Maximum atomic spin moment and gap between filled and empty levels of point defects in crystals that contain tellurium

The following 7 point defects in crystals that contain tellurium were calculated with HSEsol in VASP 6.6.1, and the table reports their maximum atomic spin moment and gap between filled and empty levels. All calculations start from structures relaxed with PBEsol.

| crystal | crystal structure | defect | max. spin moment of an atom (μB) | gap between filled and empty levels (eV) |
|---|---|---|---|---|
| AlGaTe2 | – | Si-doped, sheet, cell of 36 atoms | 0.13 | 0.00 |
| CdTe | wurtzite | Cd vacancy, cell of 35 atoms | 0.16 | 0.00 |
| ZnCdTe2 | P3m1 | Tl-doped, cell of 36 atoms | 0.15 | 0.02 |
| MgZnTe2 | P-4m2 | Au-doped, cell of 32 atoms | 0.15 | 0.28 |
| Na6MnTe4 | P6_3mc | 12.5% Sb | 4.38 | 0.47 |
| CrGeTe3 | – | 25% Al, sheet | 3.38 | 1.18 |
| Sr2CuTeO6 | I4/m | 16.7% N | 0.73 | 1.59 |

The maximum atomic spin moments and gaps between filled and empty levels broadly follow each other: where the maximum atomic spin moment is larger, the gap between filled and empty levels is mostly larger too. One departure concerns Na6MnTe4 with 12.5% Sb and Sr2CuTeO6 with 16.7% N. The maximum atomic spin moment is 4.38 μB for Na6MnTe4 with 12.5% Sb and 0.73 μB for Sr2CuTeO6 with 16.7% N, while the gap between filled and empty levels is 0.47 eV and 1.59 eV respectively, so the gap between filled and empty levels of Na6MnTe4 with 12.5% Sb is smaller despite the larger maximum atomic spin moment.